# Crystals that contain silicon: calculated formation energy, mean nearest-neighbour distance and effective hole mass

In the table, calculated values of the formation energy, mean nearest-neighbour distance and effective hole mass are given for 6 crystals that contain silicon. The calculations were performed with VASP 6.6.1 at the revPBE level.

\begin{tabular}{lrrrr}
\hline
crystal & structure & formation energy (eV/atom) & mean nearest-neighbour distance (Å) & hole mass (mₑ) \\
\hline
ZrSi3Ge2N8 & R-3m & -0.40 & 1.923 & 0.428 \\
Si3SnC4 & Amm2 & 0.10 & 1.932 & 0.453 \\
Zr3Si3N8 & R-3m & -0.82 & 1.993 & 0.640 \\
Zr2Si3GeN8 & R-3m & -0.61 & 1.971 & 1.094 \\
SiGeSn2O8 & P-1 & -1.65 & 1.886 & 1.556 \\
SnSiO4 & C2 & -1.93 & 1.774 & 1.938 \\
\hline
\end{tabular}

Among the crystals listed, the effective hole mass is largest for SnSiO4, at 1.938 mₑ, and smallest for ZrSi3Ge2N8, at 0.428 mₑ. The effective hole mass and the formation energy are found to change in opposite directions in most cases. Not every pair fits. For Si3SnC4 the effective hole mass is 0.453 mₑ and the formation energy is 0.10 eV/atom. For ZrSi3Ge2N8 they are 0.428 mₑ and -0.40 eV/atom. The formation energy of Si3SnC4 is higher, although its effective hole mass is larger. The 3 crystals that contain zirconium have a mean effective hole mass of 0.721 mₑ, while the mean for the others is 1.316 mₑ.